**Computed band gaps, crystals that contain caesium**

For 6 crystals that contain caesium, the band gaps below were calculated with B3LYP in the unnamed code. Unlike the other columns, the mean atomic mass comes from the formula, not from the calculations.

```
crystal         structure  band gap (eV)  mean atomic mass (u)
CsPbCl3  cubic perovskite           3.08                  89.3
Cs2HfI6             Fm-3m           3.43                 134.0
CsCdF3   cubic perovskite           5.49                  60.5
CsCdCl3  cubic perovskite           3.40                  70.3
CsCaF3   cubic perovskite           9.27                  46.0
CsPbBr3  cubic perovskite           2.59                 116.0
```

Where the band gap is larger, the mean atomic mass tends to be lower. An exception: Cs2HfI6 has a larger band gap than CsPbCl3 (3.43 eV against 3.08 eV), and still its mean atomic mass of 134.0 u is higher than that of CsPbCl3, 89.3 u. Cs2HfI6 and CsCdCl3 nearly match in band gap (3.43 eV, 3.40 eV). In mean atomic mass they clearly do not (134.0 u, 70.3 u). At 9.27 eV, the band gap of CsCaF3 is the largest. At 2.59 eV, that of CsPbBr3 is the smallest.